Crystals that contain calcium compared by elastic constant C33, elastic constant C11 and formation energy

The table lists the elastic constant C33, elastic constant C11 and formation energy of 6 crystals that contain calcium, which we calculate with PBEsol in VASP 6.6.1.

```
crystal	structure	C33 (GPa)	C11 (GPa)	formation energy (eV/atom)
Ca3MgO4	P4/mmm	238.0	229.90	-2.927
CaHfN2	P4/nmm	200.7	146.31	-1.549
CaSnPbCl6	P312	32.9	44.88	-1.516
SrCa2Sb2	P-3m1	33.6	59.52	-1.031
BaCaLi2Sb2	P-3m1	62.3	81.24	-0.976
CaSe3C	R-3c	29.5	57.31	-0.298
```

The data show a broad trend in which the elastic constant C33 is lower where the formation energy is higher. The tendency does not hold for BaCaLi2Sb2 and CaSnPbCl6. With a formation energy of -0.976 eV/atom, BaCaLi2Sb2 exceeds CaSnPbCl6 (-1.516 eV/atom) in this respect, but its elastic constant C33 of 62.3 GPa is higher than that of CaSnPbCl6, which is 32.9 GPa. The highest formation energy belongs to CaSe3C, with -0.298 eV/atom. At the other end, the formation energy of Ca3MgO4 is lowest, with -2.927 eV/atom.